We calculated the density and volume per atom of 14 crystals that contain indium with SevenNet-0 as implemented in SevenNet, and the table that follows reports the values obtained.

```
crystal	density (g/cm³)	volume per atom (Å³)
Al4InCuS8 (R3m)	3.42	18.8
Ga4InSb2P3 (Cm)	4.85	25.0
YAl2InO6 (Cm)	5.01	11.7
Sc2GaInSe6 (R3)	5.06	24.6
InAgSeS (I2_12_12_1)	5.10	27.1
ScZn3InO6 (R3m)	5.29	12.9
In6AsPO8 (P23)	5.32	18.0
In5AsP2N2 (I-4m2)	5.45	22.5
Sr2In2O5 (Ima2)	5.54	16.2
ScGaIn2N4 (Cm)	5.70	14.6
In2Ag (I4/mmm)	8.07	23.1
InCu2Sb (Pmn2_1)	8.14	18.5
In2NiCu (P4/mmm)	8.94	16.3
In8Cu5Au3 (P-3m1)	9.19	20.6
```

The values of density give no useful indication of the volume per atom within this set of crystals. The density of each crystal equals its mean atomic mass divided by its volume per atom, and with u and Å³ as units, the factor 1.6605 turns this into g/cm³.